We calculated the density, density of states near the Fermi level and band gap of 6 crystals that contain chlorine. The method was r2SCAN. The calculations ran in VASP 6.6.1. The mean atomic mass comes from the formula alone. No calculation was needed for it.

\begin{tabular}{lrrrrr}
\hline
crystal & structure & density (g/cm³) & mean atomic mass (u) & DOS within 0.2 eV of the Fermi level (states/eV per atom) & band gap (eV) \\
\hline
Cs2InTlCl6 & P4/mmm & 4.0 & 79.8 & 0.1 & 0.000 \\
BaHfGe2Cl & Cc & 6.2 & 99.3 & 0.3 & 0.000 \\
Mn4AsC2Cl & P-6m2 & 6.0 & 44.3 & 0.3 & 0.000 \\
Cu2AsCl & P3m1 & 5.8 & 59.4 & 0.4 & 0.000 \\
V4AsC2Cl & P-6m2 & 5.8 & 42.3 & 0.9 & 0.000 \\
ZrCl2 & fluorite & 4.2 & 54.0 & 1.9 & 0.000 \\
\hline
\end{tabular}

BaHfGe2Cl has the highest density, with 6.2 g/cm³. Cs2InTlCl6 has the lowest, with 4.0 g/cm³. There is no clear link between the density and the density of states near the Fermi level in this set. Split the table into two groups. The 3 crystals that contain arsenic have a mean density of 5.9 g/cm³. The rest have a mean of 4.8 g/cm³.